Maximum shift of a host atom and outward shift of the neighbours across point defects in crystals that contain lanthanum

For each of 9 point defects in crystals that contain lanthanum, we calculated the maximum shift of a host atom and outward shift of the neighbours with PET-OMat-S, using UPET 0.3.1.

```
crystal     crystal structure                                            defect  max. shift of a host atom (Å)  mean outward shift of neighbours (Å)
SrLa2P2Cl2                 Cc        La vacancy (site 2 of 2), cell of 27 atoms                           0.91                                  0.01
LaAlO3                 I4/mcm               La-on-Al antisite, cell of 40 atoms                           0.37                                  0.27
LaGaO3                   R-3c                      Ga vacancy, cell of 29 atoms                           0.26                                  0.09
LaAu2                    Imma                      Au vacancy, cell of 23 atoms                           0.23                                 −0.21
LaFe4Sb12                Im-3               Fe-on-Sb antisite, cell of 34 atoms                           0.21                                 −0.07
LaYAl2O6                  R32                La-on-Y antisite, cell of 40 atoms                           0.11                                  0.11
LaMnSi                 P4/nmm                      La vacancy, cell of 23 atoms                           0.11                                 −0.02
LaSb                rock salt                      Sb vacancy, cell of 31 atoms                           0.10                                  0.10
La2LuY3O9                  Cm  Lu-on-Y antisite (site 3 of 3), cell of 30 atoms                           0.08                                 −0.04
```

Of all the crystals in the table, the La-on-Al antisite in LaAlO3 has the largest outward shift of the neighbours (0.27 Å) and the Au vacancy in LaAu2 has the smallest outward shift of the neighbours (−0.21 Å). We see no consistent pattern linking maximum shift of a host atom to outward shift of the neighbours among these crystals. Among the crystals that contain oxygen, 4 in number, the mean outward shift of the neighbours is 0.11 Å, against −0.04 Å among the others.